### Oxygen vacancies: computed maximum shift of a host atom and outward shift of the neighbours

For 7 oxygen vacancies, the maximum shift of a host atom and outward shift of the neighbours were computed with r2SCAN in VASP. The table shows them.

```
crystal     crystal structure                                               defect  max. shift of a host atom (Å)  mean outward shift of neighbours (Å)
SiO2                   rutile                          O vacancy, cell of 23 atoms                           0.08                                   0.0
BaO                 rock salt                          O vacancy, cell of 31 atoms                           0.12                                   0.1
Ba3MgNb2O9              P-3m1  O vacancy (next to 1 Mg and 1 Nb), cell of 29 atoms                           0.16                                   0.2
Zr3TiO8                 I-42m            O vacancy (4-fold site), cell of 23 atoms                           0.22                                  -0.1
Hf2TiSiO8                Cmm2            O vacancy (site 2 of 4), cell of 23 atoms                           0.26                                   0.0
Li2SiO3                Cmc2_1            O vacancy (4-fold site), cell of 35 atoms                           0.30                                  -0.2
La2TaNbO8                  P2            O vacancy (site 4 of 4), cell of 23 atoms                           0.30                                  -0.2
```

As a tendency, a larger maximum shift of a host atom goes with a smaller outward shift of the neighbours. Compare the O vacancy in Ba3MgNb2O9 with the O vacancy in SiO2: maximum shift of a host atom 0.16 Å against 0.08 Å, outward shift of the neighbours 0.2 Å against 0.0 Å. The maximum shift of a host atom of the O vacancy in Ba3MgNb2O9 is larger, and still its outward shift of the neighbours is larger.